The 13 selenium-doped crystals below are listed with their substitution energy and density of states near the Fermi level, computed by r2SCAN in GPAW 26.7.0.

| crystal | crystal structure | defect | substitution energy (eV) | DOS within 0.4 eV of the Fermi level (states/eV per atom) |
|---|---|---|---|---|
| HfTi2CN2 | I4/mmm | Se-doped, cell of 30 atoms | 3.52 | 0.35 |
| PdAs2 | Pa-3 | Se-doped, cell of 24 atoms | -0.07 | 0.23 |
| TiTaCN | R3m | Se-doped, cell of 28 atoms | 3.47 | 0.38 |
| Ti8C5 | R-3m | Se-doped, cell of 26 atoms | 0.41 | 0.46 |
| Al2PN | R-3m | Se-doped, cell of 28 atoms | 0.25 | 0.16 |
| YIn3N4 | Pm-3m | Se-doped, cell of 32 atoms | 1.63 | 0.05 |
| PdTe | NiAs type | Se-doped, cell of 32 atoms | 0.22 | 0.52 |
| Nb2CS | P6_3/mmc | Se-doped, cell of 32 atoms | 0.83 | 0.43 |
| KB6 | Pm-3m | Se-doped, cell of 28 atoms | -0.10 | 0.11 |
| Zr6FeTe2 | P-62m | Se-doped, cell of 27 atoms | -0.57 | 0.78 |
| In3AsP2 | P-3m1 | Se-doped, cell of 24 atoms | -1.26 | 0.38 |
| MoP | WC type | Se-doped, cell of 36 atoms | 1.41 | 0.39 |
| Tl5Te3 | I4/mcm | Se-doped, cell of 32 atoms | 0.01 | 0.38 |

No trend linking substitution energy to density of states near the Fermi level is evident in the data. Mean density of states near the Fermi level: 0.56 states/eV per atom for the 3 crystals that contain tellurium, 0.29 states/eV per atom for the rest.